# Films with (110) faces: calculated ionisation energy, electron affinity and band gap

The table below lists the ionisation energy, electron affinity and band gap of 11 films with (110) faces, as calculated with revPBE in GPAW. The structures used here were relaxed beforehand with PBEsol, a separate method from the one used for the properties.

```
crystal           crystal structure                    film  ionisation energy (eV)  electron affinity (eV)  band gap (eV)
CaYAsS(110)                  P4/mmm                   5.7 Å                   4.042                   3.289           0.75
Cd2Ge2BiAs3(110)                  –  8 Å, Bi at the surface                   4.293                   3.922           0.37
PbSe(110)                 rock salt                   8.6 Å                   4.353                   3.243           1.11
GaP(110)                zinc blende                   5.8 Å                   5.274                   4.840           0.43
Zn2SeO(110)                       –   8 Å, O at the surface                   5.276                   4.636           0.64
CsCl(110)                 CsCl type                  14.4 Å                   5.312                   0.880           4.43
AlN(110)                zinc blende                  10.8 Å                   5.453                   2.793           2.66
ZnSe(110)                         –  8 Å, Se at the surface                   5.594                   3.543           2.05
AgGaS2(110)                   I-42d                   8.0 Å                   5.843                   4.000           1.84
NaCl(110)                 rock salt                   7.9 Å                   6.217                   1.710           4.51
ZrO2(110)                  I4_1/amd                   5.7 Å                   6.579                   2.816           3.76
```

Comparing the columns shows that a larger band gap mostly accompanies a higher ionisation energy, even if the pattern has exceptions. The comparison between AgGaS2(110) and CsCl(110) departs from this pattern, since AgGaS2(110) has the higher ionisation energy, 5.843 eV against 5.312 eV, while its band gap is smaller, 1.84 eV against 4.43 eV.